# Overview of crystals of three elements with calculated maximum zone-centre phonon frequency without LO shift, electronic permittivity, minimum direct gap and birefringence

The values in this table come from PBE calculations in VASP and cover the maximum zone-centre phonon frequency without LO shift, electronic permittivity, minimum direct gap and birefringence of 7 crystals of three elements.

```
crystal                    max. phonon at Γ, no LO shift (cm⁻¹)  electronic relative permittivity  minimum direct gap (eV)  birefringence, extraordinary less ordinary index
CaZrO3 (cubic perovskite)                                 582.0                             4.642                    3.635                                              0.00
SrHfO3 (cubic perovskite)                                 567.1                             4.362                    4.063                                              0.00
ScInO3 (R32)                                              592.5                             4.772                    2.975                                             -0.08
ScAl3N4 (P-43m)                                           698.6                             5.381                    3.671                                              0.00
K4NaCl5 (I4/m)                                            160.5                             2.322                    4.957                                              0.00
BaMgF4 (P4/mmm)                                           403.7                             2.343                    5.439                                              0.03
InB3N4 (P-43m)                                            977.8                             5.636                    3.396                                              0.00
```

Of all entries, BaMgF4 reaches the largest minimum direct gap (5.439 eV), while ScInO3 shows the smallest (2.975 eV). Crystals with a larger minimum direct gap mostly have a higher birefringence as well. Averaged over the 3 crystals that contain oxygen, the minimum direct gap is 3.558 eV, compared with 4.366 eV for the rest.